The table below covers 8 crystals that contain oxygen. Its columns give the band gaps. None of these values was measured. They come from r2SCAN calculations in VASP 6.6.1. The geometry of each crystal was relaxed earlier, using PBE. The mean atomic mass is not a calculated result. It follows from the formula.

```
crystal,mean atomic mass (u),band gap (eV)
Ag2O (Pn-3m),77.2,0.190
TeO2 (P2_12_12_1),53.2,3.251
W2MoO9 (P4/mmm),50.6,0.161
SnO2 (C222_1),50.2,2.576
SiGeSn2O8 (Cmm2),38.8,1.778
FeCoO3 (R-3),32.6,0.000
VO2 (P4_2/mnm),27.6,0.000
Li2VZnO4 (P-6m2),24.3,0.000
```

In most cases a larger band gap goes with a higher mean atomic mass. Take SnO2 and Ag2O. The band gap of SnO2 is larger, 2.576 eV against 0.190 eV. But its mean atomic mass is lower, 50.2 u against 77.2 u.